Calculated outward shift of the neighbours and maximum shift of a host atom of point defects in crystals that contain selenium

This table gives the outward shift of the neighbours and maximum shift of a host atom of 9 point defects in crystals that contain selenium, as obtained from PET-OMat-S calculations carried out in UPET.

| crystal | crystal structure | defect | mean outward shift of neighbours (Å) | max. shift of a host atom (Å) |
|---|---|---|---|---|
| Ga2SeS2 | I4_1md | Ga vacancy, cell of 39 atoms | -0.300 | 1.06 |
| GeSb2Se4 | R-3m | Se vacancy (next to 3 Ge and 3 Se), +1.5% biaxial strain in the (0001) plane, cell of 27 atoms | -0.113 | 1.04 |
| Pd2TeSe3 | P2_1 | Pd-on-Te antisite, cell of 24 atoms | -0.314 | 1.01 |
| Zn4TeSe3 | P-43m | Te vacancy, cell of 31 atoms | -0.216 | 0.87 |
| Zn3Cd2Te4Se | R3m | Zn-on-Te antisite (site 4 of 4), cell of 30 atoms | 0.090 | 0.43 |
| Cd2HgTe2Se | P3m1 | Hg-on-Se antisite, cell of 24 atoms | 0.240 | 0.42 |
| ZnCdSeS | Pmm2 | Zn vacancy, cell of 31 atoms | -0.063 | 0.20 |
| Zn5CdSe3S3 | P3m1 | Zn vacancy (site 3 of 5), cell of 35 atoms | 0.094 | 0.14 |
| Ti3Se4 | P6_3/m | Se vacancy (6-fold site), cell of 27 atoms | 0.037 | 0.08 |

Looking down the table, one sees that the maximum shift of a host atom mostly runs opposite to the outward shift of the neighbours: crystals with a larger outward shift of the neighbours usually have a smaller maximum shift of a host atom. The trend does not hold for the Hg-on-Se antisite in Cd2HgTe2Se and the Se vacancy in Ti3Se4. Although the Hg-on-Se antisite in Cd2HgTe2Se has the larger outward shift of the neighbours of the two (0.240 Å against 0.037 Å), its maximum shift of a host atom is larger than that of the Se vacancy in Ti3Se4 (0.42 Å against 0.08 Å). At the two ends of the range in maximum shift of a host atom are the Ga vacancy in Ga2SeS2, with 1.06 Å, and the Se vacancy in Ti3Se4, with 0.08 Å. If the table is split into the 4 crystals that contain cadmium and the others, the mean maximum shift of a host atom is 0.30 Å for the first group and 0.81 Å for the second.